The table below lists the transverse speed of sound and Poisson's ratio of 14 crystals of three elements, all calculated with PET-OMat-S in UPET 0.3.1.

```
crystal                transverse speed of sound (km/s)  Poisson's ratio
TiVN2 (P4/mmm)                                      5.2           0.2661
Sc3In2N5 (I4/mmm)                                   4.4           0.2358
TaMoN2 (P-6m2)                                      3.9           0.2788
Ge2SnN4 (Cc)                                        3.5           0.2858
NbVO5 (Cc)                                          3.5           0.2690
Mn2FeNi (P2/m)                                      3.3           0.1649
LaMn4Ga8 (I4/mmm)                                   2.6           0.2317
NiIrSi4 (R-3m)                                      2.2           0.4014
Zn3Te2Se (C222)                                     2.1           0.2768
K3Fe2Cl7 (I4/mmm)                                   2.0           0.2940
Cu2SnSb (P-6m2)                                     1.8           0.3460
PdPtTe4 (P-3m1)                                     1.7           0.2908
MgZnSn (half-Heusler)                               1.6           0.3487
CdSnSb2 (R3m)                                       1.4           0.3681
```

On the whole, the transverse speed of sound is lower where the Poisson's ratio is higher. The trend does not hold for TaMoN2 and LaMn4Ga8. With 0.2788, TaMoN2 has the higher Poisson's ratio (against 0.2317 for LaMn4Ga8), but its transverse speed of sound is higher: 3.9 km/s against 2.6 km/s.